Using PBEsol calculations run in FLEUR, the net spin moment per atom and density of states near the Fermi level were determined for 7 crystals that contain cobalt. The results are shown below. Before these calculations, the structures were relaxed with a different method, LDA.

\begin{tabular}{lrr}
\hline
crystal & net moment per atom (μB) & DOS within 0.2 eV of the Fermi level (states/eV per atom) \\
\hline
CoNi4PdPt2 (Pmmm) & 0.67 & 1.3 \\
CoPd (R-3m) & 1.08 & 1.0 \\
MnGa2Co (Heusler) & 0.37 & 1.5 \\
NbAlCo6 (P4/mmm) & 0.21 & 1.2 \\
Co2Pd (CdI2 type) & 1.24 & 0.8 \\
Fe2CoNi2Pd3 (Pmmm) & 1.25 & 0.6 \\
Mn2Co4GeSb (R-3m) & 1.36 & 0.4 \\
\hline
\end{tabular}

Sorting the crystals by net spin moment per atom reveals a general tendency for the density of states near the Fermi level to be lower where the net spin moment per atom is larger. The trend does not hold for every pair. For CoNi4PdPt2 the net spin moment per atom is 0.67 μB, larger than the 0.21 μB of NbAlCo6, but the density of states near the Fermi level of CoNi4PdPt2 is 1.3 states/eV per atom, which is higher than the 1.2 states/eV per atom found for NbAlCo6. At 1.5 states/eV per atom, the density of states near the Fermi level of MnGa2Co is highest among these crystals, and at 0.4 states/eV per atom, that of Mn2Co4GeSb is lowest.